### Elastic constant C44, elastic constant C11, Young's modulus and volume per atom of crystals of space group R3m

For 9 crystals of space group R3m, the elastic constant C44, elastic constant C11, Young's modulus and volume per atom were calculated with PBEsol using VASP and are given below.

| crystal | C44 (GPa) | C11 (GPa) | Young's modulus (GPa) | volume per atom (Å³) |
|---|---|---|---|---|
| Zn2AsI | 4.85 | 88.5 | 34 | 26.8 |
| Zn4CdS5 | 24.30 | 113.1 | 77 | 20.3 |
| Ga3In2As2P3 | 33.64 | 125.1 | 97 | 23.2 |
| AlBSbAs | 42.93 | 161.6 | 132 | 20.6 |
| GaInN2 | 59.20 | 260.7 | 183 | 13.4 |
| LuScNi2Sb2 | 73.09 | 202.2 | 173 | 19.0 |
| AlGaB2N4 | 117.56 | 418.8 | 346 | 8.4 |
| Y2ScAlN4 | 122.38 | 341.6 | 285 | 12.0 |
| GaBN2 | 132.15 | 386.4 | 341 | 8.6 |

A larger volume per atom is in general accompanied by a lower Young's modulus. One departure is seen for Ga3In2As2P3, whose volume per atom of 23.2 Å³ is larger than the 20.3 Å³ of Zn4CdS5, while its Young's modulus of 97 GPa is higher than the 77 GPa of Zn4CdS5.